**Density of states near the Fermi level and maximum atomic spin moment of crystals that contain lanthanum**

The table below lists the density of states near the Fermi level and maximum atomic spin moment of 7 crystals that contain lanthanum, which I calculated with PBEsol in CP2K. All structures used here had already been relaxed with r2SCAN.

| crystal | structure | DOS within 0.2 eV of the Fermi level (states/eV per atom) | max. spin moment of an atom (μB) |
|---|---|---|---|
| La2AlFeO6 | P4/mmm | 0.26 | 3.670 |
| LaTiO3 | P3m1 | 0.46 | 1.046 |
| LaMgTiO4 | I4mm | 0.20 | 1.041 |
| La2AlRuO6 | P4/mmm | 0.29 | 0.597 |
| NaLaRu2O6 | P4/mmm | 0.85 | 0.000 |
| KLaRu2O6 | P4/mmm | 0.86 | 0.000 |
| LaTiAl2O6 | P-3m1 | 0.63 | 0.000 |

Crystals with a higher density of states near the Fermi level tend to have a smaller maximum atomic spin moment, though not in every case. An example against the trend: La2AlFeO6 has a higher density of states near the Fermi level than LaMgTiO4, 0.26 states/eV per atom compared with 0.20 states/eV per atom, and still a larger maximum atomic spin moment, 3.670 μB compared with 1.041 μB. Crystals that contain ruthenium (3 of them) average 0.199 μB in maximum atomic spin moment, while the remaining ones average 1.439 μB.